## Computed defect formation energy, maximum shift of a host atom and outward shift of the neighbours for point defects in crystals that contain niobium

The values in the table are the defect formation energy, maximum shift of a host atom and outward shift of the neighbours of 9 point defects in crystals that contain niobium, each calculated with PBE+D3(BJ) in VASP 6.6.1.

```
crystal	crystal structure	defect	defect formation energy (eV)	max. shift of a host atom (Å)	mean outward shift of neighbours (Å)
ScNbSe2S2	P3m1	Sc vacancy, cell of 23 atoms	5.5	0.56	-0.128
TiNbSnS6	P3m1	Sn vacancy, cell of 35 atoms	3.0	1.07	-0.080
Ta3NbS8	C2/m	Ta vacancy (site 2 of 2), cell of 23 atoms	5.1	0.22	-0.053
Nb2W2Se3S5	P3m1	S vacancy (site 5 of 5), cell of 35 atoms	3.8	0.05	-0.027
NbWSe2S2	P-6m2	Nb-on-W antisite, cell of 24 atoms	-1.0	0.03	0.029
Nb2W2Se5S3	P3m1	Se-on-S antisite (site 3 of 3), cell of 36 atoms	0.5	0.05	0.043
NbS2	P6_3/mmc	S vacancy, cell of 23 atoms	2.7	0.37	0.154
Nb2Mo2Te3Se5	Pm	Se vacancy (site 5 of 5), cell of 23 atoms	2.9	0.21	0.164
TaNbSe3S	P3m1	Se vacancy (site 1 of 6), cell of 35 atoms	2.5	0.65	0.222
```

Where the defect formation energy was higher, the outward shift of the neighbours was usually smaller. The tendency did not hold for the Se vacancy in Nb2Mo2Te3Se5 and the Nb-on-W antisite in NbWSe2S2. Although the Se vacancy in Nb2Mo2Te3Se5 had the higher defect formation energy, 2.9 eV against −1.0 eV, its outward shift of the neighbours was larger (0.164 Å against 0.029 Å). At one end of the range was the Se vacancy in TaNbSe3S, with an outward shift of the neighbours of 0.222 Å. At the other was the Sc vacancy in ScNbSe2S2, with −0.128 Å. The defects were neutral, and their energies referred to atoms exchanged with the pure elements.